Ionisation energy, mean nearest-neighbour distance and surface energy for a set of films with (11-20) faces that contain oxygen

For 10 films with (11-20) faces that contain oxygen, the ionisation energy, mean nearest-neighbour distance and surface energy below were computed with PBEsol using Quantum ESPRESSO.

| crystal | crystal structure | film | ionisation energy (eV) | mean nearest-neighbour distance (Å) | surface energy (J/m²) |
|---|---|---|---|---|---|
| LiNbO2(11-20) | P6_3/mmc | 5.8 Å | 2.9 | 1.963 | 2.39 |
| Sc2CO(11-20) | P-6m2 | 5.7 Å | 3.0 | 2.093 | 1.32 |
| NaScO2(11-20) | R-3m | 9.4 Å | 4.6 | 2.103 | 1.53 |
| InGaZnO4(11-20) | R3m | 5.0 Å | 5.9 | 1.935 | 1.23 |
| ZnHgO2(11-20) | P3m1 | 5.0 Å | 6.1 | 1.906 | 0.42 |
| ScInO3(11-20) | R3c | 10.8 Å | 6.6 | 2.044 | 1.42 |
| Al2O3(11-20) | R3m | 6.0 Å | 6.7 | 1.782 | 1.20 |
| TiZnO3(11-20) | R-3 | 5.1 Å | 6.9 | 1.881 | 1.07 |
| Li2NbBiO6(11-20) | R-3 | 7.8 Å | 7.0 | 1.934 | 1.09 |
| LiNbO3(11-20) | R3c | 7.7 Å | 7.2 | 1.877 | 1.21 |

Crystals with a larger mean nearest-neighbour distance mostly have a lower ionisation energy. Compare NaScO2(11-20) and LiNbO2(11-20): the mean nearest-neighbour distance is 2.103 Å against 1.963 Å, so larger for NaScO2(11-20), but the ionisation energy of NaScO2(11-20), 4.6 eV, is higher than the 2.9 eV of LiNbO2(11-20). The highest ionisation energy belongs to LiNbO3(11-20) (7.2 eV), the lowest to LiNbO2(11-20) (2.9 eV).